The following 15 films that contain germanium were calculated with LDA. The program was VASP. The table shows their density of states near the Fermi level and work function. Before these calculations, all structures were relaxed with PBEsol.

| crystal | crystal structure | film | DOS within 0.2 eV of the Fermi level (states/eV per atom) | work function (eV) |
|---|---|---|---|---|
| Y2NiCuGe(100) | – | 8 Å, Cu at the surface | 0.834 | 3.9 |
| CaZn2Ge2(100) | P4/nmm | 8.5 Å | 0.315 | 4.2 |
| LaNi2Ge2(100) | I4/mmm | 4.2 Å | 0.898 | 4.2 |
| TiGe2(100) | Fddd | 6.3 Å | 0.890 | 4.3 |
| LiPd2Ge(110) | Heusler | 6.4 Å | 0.456 | 4.3 |
| HfTiGe2(010) | Amm2 | 5.7 Å | 0.876 | 4.3 |
| YCu2Ge2(100) | I4/mmm | 8.0 Å | 0.510 | 4.4 |
| Ta3Si4Ge2(001) | C222 | 19.9 Å | 0.533 | 4.5 |
| ZrTiSi2Ge2(110) | F222 | 6.5 Å | 0.514 | 4.5 |
| Si3Ge3PbC(010) | Cm | 11.5 Å | 0.300 | 4.6 |
| WGe2(110) | I4/mmm | 14.0 Å | 0.600 | 4.7 |
| RhGe(001) | P2_13 | 12.1 Å | 0.505 | 4.8 |
| RuMoGe2(100) | P2_1 | 14.7 Å | 0.742 | 4.8 |
| Fe3Ge(0001) | P6_3/mmc | 4.2 Å | 1.251 | 5.1 |
| CoPtSiGe(110) | P4mm | 7.0 Å | 0.657 | 5.2 |

In this table, the work function and the density of states near the Fermi level show no clear relation.